# Calculated density, mean nearest-neighbour distance and minimum direct gap of crystals that contain sulfur

I calculated the density, mean nearest-neighbour distance and minimum direct gap of 12 crystals that contain sulfur with LAK, running VASP, and set out the values in the table below.

| crystal | density (g/cm³) | mean nearest-neighbour distance (Å) | minimum direct gap (eV) |
|---|---|---|---|
| TiPbS3 (P4mm) | 4.54 | 2.42 | 1.0 |
| MgS (rock salt) | 2.65 | 2.60 | 5.2 |
| PbS2 (Fd-3m) | 5.49 | 2.71 | 0.6 |
| MgZnSeS (P3m1) | 3.58 | 2.45 | 2.7 |
| Pb2SeS (Pmmm) | 7.34 | 3.06 | 1.1 |
| PbSO3 (P2_1/m) | 6.38 | 1.74 | 3.8 |
| MgS (wurtzite) | 2.07 | 2.45 | 4.6 |
| CdHgSeS (Pmm2) | 6.07 | 2.63 | 0.4 |
| Mg3ZnS4 (P4/mmm) | 3.17 | 2.58 | 2.5 |
| MgScS2I (I-4m2) | 3.16 | 2.57 | 2.6 |
| CaS (rock salt) | 2.54 | 2.87 | 3.9 |
| Al2SeS (Pmn2_1) | 2.71 | 2.34 | 2.3 |

There is a tendency, though not a strict one, for the density to decrease as the minimum direct gap increases. A counterexample: PbSO3 (minimum direct gap 3.8 eV, density 6.38 g/cm³) and Al2SeS (minimum direct gap 2.3 eV, density 2.71 g/cm³). The minimum direct gap of PbSO3 is larger, yet its density is higher.

Some of these crystals exist only on paper, and calculations of this kind cannot settle whether all of them can be made.